### Crystals of space group P-43m that contain selenium: calculated linear thermal expansion coefficient at 300 K, Grüneisen parameter, bulk modulus and volume per atom

Listed below are 9 crystals of space group P-43m that contain selenium together with their linear thermal expansion coefficient at 300 K, Grüneisen parameter, bulk modulus and volume per atom, as calculated with PBEsol in VASP.

```json
[
  {"crystal": "Hg4SeS3", "linear thermal expansion at 300 K (×10⁻⁶/K)": 2.67, "Grüneisen parameter at 300 K": 0.3, "bulk modulus (GPa)": 57.7, "volume per atom (Å³)": 26.37},
  {"crystal": "Cd4SeS3", "linear thermal expansion at 300 K (×10⁻⁶/K)": 3.78, "Grüneisen parameter at 300 K": 0.4, "bulk modulus (GPa)": 59.4, "volume per atom (Å³)": 25.62},
  {"crystal": "Zn4SeS3", "linear thermal expansion at 300 K (×10⁻⁶/K)": 6.83, "Grüneisen parameter at 300 K": 0.8, "bulk modulus (GPa)": 75.4, "volume per atom (Å³)": 20.00},
  {"crystal": "Be4TeSe3", "linear thermal expansion at 300 K (×10⁻⁶/K)": 7.18, "Grüneisen parameter at 300 K": 0.9, "bulk modulus (GPa)": 73.4, "volume per atom (Å³)": 18.18},
  {"crystal": "Be4Te3Se", "linear thermal expansion at 300 K (×10⁻⁶/K)": 7.40, "Grüneisen parameter at 300 K": 0.9, "bulk modulus (GPa)": 64.0, "volume per atom (Å³)": 20.75},
  {"crystal": "Zn4Se3O", "linear thermal expansion at 300 K (×10⁻⁶/K)": 7.53, "Grüneisen parameter at 300 K": 0.9, "bulk modulus (GPa)": 77.5, "volume per atom (Å³)": 19.33},
  {"crystal": "Cu3AsSe4", "linear thermal expansion at 300 K (×10⁻⁶/K)": 7.76, "Grüneisen parameter at 300 K": 0.9, "bulk modulus (GPa)": 73.3, "volume per atom (Å³)": 21.08},
  {"crystal": "Cu3PSe4", "linear thermal expansion at 300 K (×10⁻⁶/K)": 9.22, "Grüneisen parameter at 300 K": 1.0, "bulk modulus (GPa)": 73.4, "volume per atom (Å³)": 20.21},
  {"crystal": "NbCu3Se4", "linear thermal expansion at 300 K (×10⁻⁶/K)": 11.75, "Grüneisen parameter at 300 K": 0.8, "bulk modulus (GPa)": 39.7, "volume per atom (Å³)": 21.88}
]
```

Of the crystals in the table, Zn4Se3O has the highest bulk modulus, at 77.5 GPa, and NbCu3Se4 the lowest, at 39.7 GPa. As a rule, crystals with a larger volume per atom tend to have a lower bulk modulus, though the tendency is not strict. The tendency breaks down for Zn4SeS3 and Be4TeSe3: Zn4SeS3 has the larger volume per atom of the two (20.00 Å³ against 18.18 Å³), yet its bulk modulus (75.4 GPa) is higher than that of Be4TeSe3 (73.4 GPa). A clear group trend appears in Zn4SeS3 75.4 GPa, Cd4SeS3 59.4 GPa, Hg4SeS3 57.7 GPa, where the bulk modulus decreases step by step as one element moves down its group.